The table lists the band gaps of 10 crystals that contain germanium, calculated with LDA in Elk 10.4.9. Structural relaxation was done separately, with r2SCAN+rVV10. The mean atomic mass follows directly from the formula and was not calculated.

| crystal | structure | mean atomic mass (u) | band gap (eV) |
|---|---|---|---|
| Lu2Ge2O5 | P-3m1 | 63.9 | 0.6 |
| Ge4Te2SeS | Pm | 82.1 | 0.4 |
| HgGeSe | P3m1 | 117.4 | 0.0 |
| GeSnSe4 | P-3m1 | 84.5 | 0.0 |
| Ge2SeS | Pmn2_1 | 64.1 | 0.9 |
| CdGeSe | P3m1 | 88.0 | 0.0 |
| GeSnTe4 | P-3m1 | 117.0 | 0.0 |
| GeC | P6_3/mmc | 42.3 | 0.4 |
| Ge2Sn2Te3Se | Pm | 105.6 | 0.3 |
| Sc2Ge2O5 | P-3m1 | 35.0 | 1.0 |

The 3 crystals that contain tin have a mean band gap of 0.1 eV, the others one of 0.5 eV. The mean atomic mass tends to be lower where the band gap is larger. This does not hold for Ge2SeS and GeC. The band gap of Ge2SeS, 0.9 eV, exceeds the 0.4 eV of GeC, but the mean atomic mass of Ge2SeS is higher: 64.1 u against 42.3 u. A further counterexample is Ge2Sn2Te3Se compared with GeSnSe4. Its band gap is larger (0.3 eV against 0.0 eV), and its mean atomic mass is nevertheless higher (105.6 u against 84.5 u).